## Table of formation energy and effective electron mass for crystals that contain nitrogen

The formation energy and effective electron mass in this table were calculated for 10 crystals that contain nitrogen with LDA. The calculations were run in CP2K.

| crystal | structure | formation energy (eV/atom) | electron mass (mₑ) |
|---|---|---|---|
| ScIn2BN4 | P3m1 | −0.4980 | 0.159 |
| ScAl2InN4 | Pm | −1.3883 | 0.279 |
| AlGaBN3 | P3m1 | −1.0785 | 0.402 |
| AlB5P3N3 | Amm2 | −0.2452 | 0.162 |
| ScAl3Ga2N6 | Cm | −1.4291 | 0.438 |
| AlGaB2N4 | P-42m | −1.1349 | 0.534 |
| Sc2Al2GaN5 | R3m | −1.5768 | 1.344 |
| YSc2InN4 | I-4m2 | −1.6883 | 0.259 |
| Sc2Al2GaN5 | R-3m | −1.6369 | 0.360 |
| Y2ScGaN4 | C2/m | −1.6636 | 0.262 |

The effective electron mass ranges from 0.159 mₑ for ScIn2BN4 to 1.344 mₑ for Sc2Al2GaN5 (R3m). In this table, the effective electron mass and the formation energy show no clear relation to each other. For the 6 crystals in the table that contain gallium, the mean effective electron mass comes to 0.557 mₑ. The remaining crystals have a mean of 0.215 mₑ. The calculations say nothing about whether all of these crystals can be made. A number of them are known only in theory.